The table below lists the outward shift of the neighbours and defect formation energy of 13 carbon vacancies, all calculated with PET-OMat-S in UPET 0.3.1.

| crystal | crystal structure | defect | mean outward shift of neighbours (Å) | defect formation energy (eV) |
|---|---|---|---|---|
| Si2CO6 | C2 | C vacancy, cell of 35 atoms | 0.10 | 9.58 |
| ZrTaC2 | P4/mmm | C vacancy (next to 2 Ta and 4 Zr), cell of 31 atoms | 0.08 | 0.92 |
| Si7Ge4C3 | R3m | C vacancy (site 2 of 3), cell of 41 atoms | −1.24 | −1.02 |
| Si8GeC7 | Cm | C vacancy (site 1 of 7), cell of 31 atoms | −0.03 | 3.08 |
| Si2GeC | P3m1 | C vacancy, cell of 35 atoms | −0.25 | −1.71 |
| Hf2CN | R-3m | C vacancy, cell of 27 atoms | 0.08 | 2.19 |
| Ta4GeC3 | P-43m | C vacancy, cell of 63 atoms | −0.14 | 1.72 |
| TiWMoC2 | R3m | C vacancy (next to 3 Mo and 3 W), cell of 34 atoms | −0.05 | −0.47 |
| TiNbC | P3m1 | C vacancy, cell of 26 atoms | 0.07 | 2.31 |
| Si4GeC | P3m1 | C vacancy, cell of 23 atoms | −0.23 | −0.77 |
| SiC | R3m | C vacancy (site 3 of 5), cell of 39 atoms | 0.06 | 3.08 |
| Hf4Al2CN | P-3m1 | C vacancy, cell of 31 atoms | 0.05 | 3.15 |
| Ta2Si3C5 | R3m | C vacancy (site 2 of 5), cell of 39 atoms | 0.03 | 0.73 |

- In terms of outward shift of the neighbours, the table spans from the C vacancy in Si7Ge4C3, at −1.24 Å, up to the C vacancy in Si2CO6, at 0.10 Å.
- In most cases, a crystal with a larger outward shift of the neighbours than another also has a higher defect formation energy.
- An example of an exception is provided by the C vacancy in ZrTaC2 and the C vacancy in Si8GeC7. The outward shift of the neighbours is larger for the C vacancy in ZrTaC2 (0.08 Å) than for the C vacancy in Si8GeC7 (−0.03 Å), but the defect formation energy is lower for the C vacancy in ZrTaC2, at 0.92 eV against 3.08 eV.
- Averaged over the 5 crystals that contain germanium, the outward shift of the neighbours is −0.38 Å, while the remaining crystals average 0.05 Å.

The defect energies are for neutral defects, with atoms exchanged with the pure elements.